Maximum gap near the Fermi level and defect formation energy across silicon interstitials, computed values

The table below lists the maximum gap near the Fermi level and defect formation energy of 8 silicon interstitials, all calculated with PBEsol in GPAW 26.7.0.

\begin{tabular}{lrrrr}
\hline
crystal & crystal structure & defect & max. gap near the Fermi level (eV) & defect formation energy (eV) \\
\hline
Si3N4 & P31c & Si interstitial, cell of 29 atoms & 1.864 & 5.5 \\
BaSi6N8O & Imm2 & Si interstitial, cell of 33 atoms & 1.130 & 4.2 \\
Si3Ge11 & Cm & Si interstitial, cell of 43 atoms & 0.327 & 3.5 \\
Si3Ge & Pmm2 & Si interstitial, +1\% biaxial strain in the (100) plane, cell of 33 atoms & 0.366 & 3.3 \\
Si9Ge & Cm & Si interstitial, cell of 31 atoms & 0.355 & 3.3 \\
MgAg2SiS4 & I-4 & Si interstitial, cell of 33 atoms & 1.002 & 2.5 \\
HfSiC2 & R3m & Si interstitial, cell of 29 atoms & 1.005 & 1.0 \\
SiGeO4 & P2\_1 & Si interstitial, cell of 25 atoms & 2.268 & 0.7 \\
\hline
\end{tabular}

In the defect formation energy column the two ends are the Si interstitial in Si3N4 and the Si interstitial in SiGeO4: the Si interstitial in Si3N4 has the highest defect formation energy with 5.5 eV, and the Si interstitial in SiGeO4 the lowest defect formation energy with 0.7 eV. For this set of crystals there is no obvious connection between the defect formation energy and the maximum gap near the Fermi level.

The defect energies are for neutral defects, with atoms exchanged with the pure elements.